For 10 indium-doped crystals, we calculated the maximum atomic spin moment and substitution energy with PBEsol in Quantum ESPRESSO 7.5, and the results are gathered in the table below.

| crystal | crystal structure | defect | max. spin moment of an atom (μB) | substitution energy (eV) |
|---|---|---|---|---|
| ZnGeO3 | R-3 | In-doped, cell of 40 atoms | 0.08 | 2.8 |
| NaLiGeTeO6 | R3 | In-doped, cell of 40 atoms | 0.11 | 2.9 |
| ScTaPb2O6 | Amm2 | In-doped, cell of 40 atoms | 0.15 | 1.2 |
| GeSn3O8 | P2 | In-doped, cell of 24 atoms | 0.15 | 2.1 |
| Si3Ge2SnN8 | C2 | In-doped, cell of 28 atoms | 0.16 | 4.6 |
| Zn2TeS | R3m | In-doped, cell of 28 atoms | 0.17 | 0.8 |
| GeO2 | P3_121 | In-doped, cell of 27 atoms | 0.22 | 3.4 |
| SrF2 | fluorite | In-doped, cell of 24 atoms | 0.29 | 6.2 |
| WSnO5 | C2 | In-doped, cell of 28 atoms | 0.38 | 2.1 |
| Ba2CoWO6 | Fm-3m | In-doped, cell of 40 atoms | 2.43 | -1.3 |

In this table, the maximum atomic spin moment and the substitution energy show no clear relation to each other. Averaged over the 7 crystals that contain oxygen, the substitution energy is 1.9 eV, compared with 3.9 eV for the remaining crystals.